**Point defects in crystals that contain hafnium: outward shift of the neighbours and defect formation energy**

The workflow computed outward shift of the neighbours and defect formation energy for 12 point defects in crystals that contain hafnium. It used PET-OMat-S as the method and UPET as the program. The results are collected in the following table.

```json
[
  {"crystal": "Hf6O", "crystal structure": "P-31c", "defect": "O vacancy, cell of 41 atoms", "mean outward shift of neighbours (Å)": -0.005, "defect formation energy (eV)": -0.04},
  {"crystal": "HfSiC2", "crystal structure": "R3m", "defect": "Si-on-Hf antisite, cell of 28 atoms", "mean outward shift of neighbours (Å)": -0.184, "defect formation energy (eV)": 0.06},
  {"crystal": "ZrHfH4", "crystal structure": "C2/m", "defect": "Hf-on-Zr antisite, cell of 24 atoms", "mean outward shift of neighbours (Å)": -0.024, "defect formation energy (eV)": 0.28},
  {"crystal": "Hf2CoCu", "crystal structure": "P4/mmm", "defect": "Cu vacancy, cell of 31 atoms", "mean outward shift of neighbours (Å)": -0.057, "defect formation energy (eV)": 0.85},
  {"crystal": "ZrHf2TiN4", "crystal structure": "Pmm2", "defect": "Hf vacancy (site 1 of 2), cell of 31 atoms", "mean outward shift of neighbours (Å)": 0.089, "defect formation energy (eV)": 2.48},
  {"crystal": "Hf2Al3Cu", "crystal structure": "Cm", "defect": "Hf vacancy (site 2 of 2), cell of 35 atoms", "mean outward shift of neighbours (Å)": -0.057, "defect formation energy (eV)": 2.54},
  {"crystal": "SrHfNi2Sb2", "crystal structure": "R3m", "defect": "Sr vacancy, cell of 23 atoms", "mean outward shift of neighbours (Å)": -0.027, "defect formation energy (eV)": 2.59},
  {"crystal": "HfTi4N5", "crystal structure": "C2/m", "defect": "N vacancy (next to 2 Hf and 4 Ti), cell of 29 atoms", "mean outward shift of neighbours (Å)": 0.061, "defect formation energy (eV)": 3.08},
  {"crystal": "Hf3C2N", "crystal structure": "Immm", "defect": "N vacancy, cell of 29 atoms", "mean outward shift of neighbours (Å)": 0.073, "defect formation energy (eV)": 3.59},
  {"crystal": "Hf2CN", "crystal structure": "R-3m", "defect": "Hf vacancy, cell of 27 atoms", "mean outward shift of neighbours (Å)": 0.110, "defect formation energy (eV)": 4.75},
  {"crystal": "HfSiO4", "crystal structure": "I4_1/a", "defect": "Si vacancy, cell of 23 atoms", "mean outward shift of neighbours (Å)": 0.190, "defect formation energy (eV)": 13.34},
  {"crystal": "ZrHf2TiO8", "crystal structure": "P-42m", "defect": "Hf vacancy, cell of 47 atoms", "mean outward shift of neighbours (Å)": 0.208, "defect formation energy (eV)": 15.79}
]
```

Of all crystals in the table, the Hf vacancy in ZrHf2TiO8 has the largest outward shift of the neighbours, with 0.208 Å. The Si-on-Hf antisite in HfSiC2 has the smallest, with -0.184 Å. Sorting by defect formation energy gives a rough picture of the outward shift of the neighbours. Crystals with a higher defect formation energy mostly also have a larger outward shift of the neighbours. The tendency does not hold for every pair. For the Hf vacancy in Hf2Al3Cu, the defect formation energy is higher than for the O vacancy in Hf6O (2.54 eV and -0.04 eV), but the outward shift of the neighbours is smaller (-0.057 Å and -0.005 Å). Consider the 3 crystals that contain oxygen. Their outward shift of the neighbours averages 0.131 Å. The remaining crystals average -0.002 Å.

Each defect is neutral. Its energy is computed for exchange of atoms with the pure elements.